The table below lists the maximum atomic spin moment and maximum gap near the Fermi level of 9 point defects in crystals that contain germanium, all calculated with LDA in CP2K. The atomic positions and cell shapes were optimized in advance with another method, r2SCAN.

| crystal | crystal structure | defect | max. spin moment of an atom (μB) | max. gap near the Fermi level (eV) |
|---|---|---|---|---|
| Si4Ge | I-4m2 | Si vacancy (site 2 of 5), cell of 49 atoms | 0.0 | 0.348 |
| Ge2SiN4 | I-42d | B-doped, cell of 28 atoms | 0.1 | 2.534 |
| SiGe5N8 | I-4 | Ga-doped, cell of 28 atoms | 0.1 | 2.175 |
| ZrGeO4 | P4/nbm | Bi-doped, cell of 24 atoms | 0.3 | 2.111 |
| Si3Ge3N8 | Imm2 | B-doped, cell of 28 atoms | 0.3 | 1.414 |
| CaGe2O5 | P-1 | In-doped, cell of 32 atoms | 0.3 | 2.625 |
| Si5GeN8 | Pm | N vacancy (site 2 of 8), cell of 27 atoms | 0.5 | 1.719 |
| GeSnO4 | P2/c | N-doped, cell of 24 atoms | 0.9 | 1.095 |
| SiGe2Sn3N8 | Pm | 16.7% V | 0.9 | 1.181 |

The maximum gap near the Fermi level does not follow the maximum atomic spin moment in any evident way here. The maximum gap near the Fermi level ranges from 0.348 eV for the Si vacancy in Si4Ge to 2.625 eV for In-doped CaGe2O5.